The table below gives the minimum optical phonon frequency and volume per atom for 14 crystals that contain cadmium. All values were obtained from PET-MAD-S 1.6 calculations carried out in UPET 0.3.1.

| crystal | structure | min. optical phonon at Γ (cm⁻¹) | volume per atom (Å³) |
|---|---|---|---|
| CsCdI2Br | Pmmm | 17 | 38.873 |
| Mg3Cd4Te6Se | R3m | 16 | 33.616 |
| ZnCd2Te3 | Imm2 | 37 | 32.803 |
| Mg2CdBi2 | P-3m1 | 52 | 28.614 |
| MgCd4Se5 | I-4m2 | 36 | 28.296 |
| Mg5Cd3Se8 | P222 | 46 | 27.199 |
| Zn2Cd2TeSe3 | Pmm2 | 42 | 27.061 |
| LiAlCd2Se4 | I-42m | 58 | 25.906 |
| Cd2CuAuPb2 | F222 | 38 | 22.289 |
| Mg10Al3Cd | Cm | 56 | 21.359 |
| CdAg2Sn | Heusler | 62 | 20.135 |
| NaYCdN2 | P-4m2 | -26 | 20.084 |
| TiCdCu2S4 | I-42m | 58 | 20.023 |
| Rb2CdPbF6 | P4/mmm | -104 | 19.668 |

With a minimum optical phonon frequency of 62 cm⁻¹, CdAg2Sn stands at the upper end of the range, while Rb2CdPbF6, at -104 cm⁻¹, marks the lower end. The volume per atom does not follow the minimum optical phonon frequency in any clear way across the table.

Negative values in the phonon table should be read as imaginary frequencies. Their presence shows that the structure, as given, is not dynamically stable.